# The electron mean free path at 300 K, longitudinal speed of sound, density of states near the Fermi level and lattice parameter a of crystals of space group Pm-3n

Using PBEsol as implemented in the unnamed code, the electron mean free path at 300 K, longitudinal speed of sound, density of states near the Fermi level and lattice parameter a were computed for 8 crystals of space group Pm-3n. The table summarizes these values.

| crystal | electron mean free path at 300 K (nm) | longitudinal speed of sound (km/s) | DOS within 0.2 eV of the Fermi level (states/eV per atom) | a (Å) |
|---|---|---|---|---|
| Ta3Ir | 9 | 4.894 | 0.4 | 5.11 |
| Mo3Ge | 7 | 6.518 | 0.5 | 4.91 |
| Nb3Sb | 6 | 5.753 | 0.6 | 5.24 |
| TiMo3 | 3 | 6.005 | 0.9 | 4.99 |
| AgMo3 | 3 | 5.628 | 0.8 | 4.98 |
| NiMo3 | 2 | 6.452 | 1.0 | 4.83 |
| Ta3Pd | 2 | 4.670 | 1.1 | 5.13 |
| V3Ni | 2 | 7.053 | 1.5 | 4.61 |

In this set, V3Ni stands at the top in longitudinal speed of sound, with 7.053 km/s, and Ta3Pd at the bottom, with 4.670 km/s. The lattice parameter a and the longitudinal speed of sound tend to move in opposite directions: most crystals with a larger lattice parameter a have a lower longitudinal speed of sound. The comparison of Nb3Sb with Ta3Ir runs against this pattern. Although Nb3Sb has a larger lattice parameter a (5.24 Å versus 5.11 Å), its longitudinal speed of sound of 5.753 km/s is higher than that of Ta3Ir (4.894 km/s).